The electron affinity, band gap and ionisation energy of films with (11-20) faces

The values in the table are the electron affinity, band gap and ionisation energy of 9 films with (11-20) faces, each calculated with WC in SIESTA 5.4.2. All crystal structures had been relaxed beforehand using r2SCAN.

| crystal | crystal structure | film | electron affinity (eV) | band gap (eV) | ionisation energy (eV) |
|---|---|---|---|---|---|
| BaS(11-20) | NiAs type | 8.7 Å | 1.78 | 1.990 | 3.8 |
| ZnIn4P4S(11-20) | R3m | 4.1 Å | 3.59 | 1.825 | 5.4 |
| AlGa2As3(11-20) | P3m1 | 4.0 Å | 3.53 | 1.780 | 5.3 |
| GaInO3(11-20) | R3c | 5.3 Å | 5.37 | 1.346 | 6.7 |
| TiSiC2(11-20) | P3m1 | 8.1 Å | 3.11 | 0.966 | 4.1 |
| SnPb2Te2Se(11-20) | P-3m1 | 8.9 Å | 3.74 | 0.768 | 4.5 |
| Al2GaSb3(11-20) | P3m1 | 8.7 Å | 3.92 | 0.750 | 4.7 |
| In2AsP(11-20) | R3m | 6.3 Å | 4.43 | 0.577 | 5.0 |
| SiC2(11-20) | P3m1 | 5.9 Å | 4.68 | 0.377 | 5.1 |

Where the electron affinity was larger, the band gap was usually smaller. Not every pair followed this tendency. GaInO3(11-20) had the larger electron affinity (5.37 eV against 3.92 eV for Al2GaSb3(11-20)), yet its band gap was larger: 1.346 eV against 0.750 eV. The largest electron affinity belonged to GaInO3(11-20) (5.37 eV), the smallest to BaS(11-20) (1.78 eV). Among the 3 crystals that contain indium, the electron affinity averaged 4.46 eV, against 3.46 eV among the rest.